Table of band gaps for crystals that contain gallium

The table lists the band gaps of 12 crystals that contain gallium, calculated with LDA in GPAW with local orbitals. No calculation lies behind the mean atomic mass. The formula fixes it.

\begin{tabular}{lrr}
\hline
crystal & band gap (eV) & mean atomic mass (u) \\
\hline
GaInSb2 (Pmn2\_1) & 0.000 & 107.0 \\
AlGa3Sb4 (Pmm2) & 0.391 & 90.4 \\
GaAl3As4 (Cm) & 1.032 & 56.3 \\
ZnAlGaS4 (I-4) & 2.792 & 41.5 \\
GaInSb2 (R3m) & 0.000 & 107.0 \\
AlGa5Sb6 (Pm) & 0.246 & 92.2 \\
AlGa3Sb4 (Amm2) & 0.243 & 90.4 \\
GaInS3 (Cm) & 0.880 & 56.1 \\
AlGa3In2Sb6 (Pm) & 0.000 & 99.7 \\
GaInSb2 (Cm) & 0.000 & 107.0 \\
AlGa2In3Sb6 (Pm) & 0.000 & 103.5 \\
GaAlSb2 (Cm) & 0.330 & 85.1 \\
\hline
\end{tabular}

The mean band gap is 0.134 eV among the 9 crystals that contain antimony and 1.568 eV among the rest. Where the band gap is larger, the mean atomic mass is mostly lower. AlGa3Sb4 (Pmm2) goes against this: its band gap is larger than that of GaAlSb2 (0.391 eV against 0.330 eV), yet its mean atomic mass is higher (90.4 u against 85.1 u).